Cobalt-doped crystals: change in volume per atom, distance to the site's neighbours and density of states near the Fermi level

Calculated values of change in volume per atom, distance to the site's neighbours and density of states near the Fermi level for 13 cobalt-doped crystals follow. Method: r2SCAN, program: unnamed code.

```
crystal    crystal structure                                                                defect  change in volume (%)  mean distance to neighbours (Å)  DOS within 0.4 eV of the Fermi level (states/eV per atom)
NaTiO2                   R3m                                            Co-doped, cell of 28 atoms                  0.84                           2.1888                                                       0.21
Sr2TiNbO6             P4/mmm                                            Co-doped, cell of 40 atoms                  0.19                           2.0554                                                       0.15
GaFe3             Cu3Au type                                            Co-doped, cell of 32 atoms                 -0.12                           2.5664                                                       0.44
NbAl5Ni2              I4/mmm                                            Co-doped, cell of 32 atoms                 -0.24                           2.5564                                                       0.30
LiFeP                 P4/nmm                                            Co-doped, cell of 24 atoms                 -0.28                           2.1998                                                       0.41
AlNi               CsCl type                                            Co-doped, cell of 32 atoms                 -0.36                           2.4750                                                       0.46
WN                   WC type                                            Co-doped, cell of 36 atoms                 -0.51                           2.2563                                                       0.44
PtRu5                  P-6m2  Co-doped, +1.5% biaxial strain in the (0001) plane, cell of 24 atoms                 -0.59                           2.6877                                                       0.98
TiPd3               P6_3/mmc                                            Co-doped, cell of 48 atoms                 -0.63                           2.6894                                                       0.35
Ir3Mo               P6_3/mmc                                            Co-doped, cell of 24 atoms                 -1.01                           2.6960                                                       0.64
In2Pt           antifluorite                                            Co-doped, cell of 24 atoms                 -1.38                           2.6661                                                       0.43
Ti                       hcp                                            Co-doped, cell of 36 atoms                 -1.52                           2.8299                                                       1.20
In5CuSe8               F-43m                                            Co-doped, cell of 28 atoms                 -3.41                           2.4801                                                       0.21
```

Crystals with a larger distance to the site's neighbours mostly have a higher density of states near the Fermi level as well. The trend breaks for Co-doped TiPd3 and Co-doped AlNi. Although the distance to the site's neighbours of Co-doped TiPd3 is larger, at 2.6894 Å against 2.4750 Å, its density of states near the Fermi level of 0.35 states/eV per atom is lower than the 0.46 states/eV per atom of Co-doped AlNi. The density of states near the Fermi level is highest for Co-doped Ti at 1.20 states/eV per atom and lowest for Co-doped Sr2TiNbO6 at 0.15 states/eV per atom.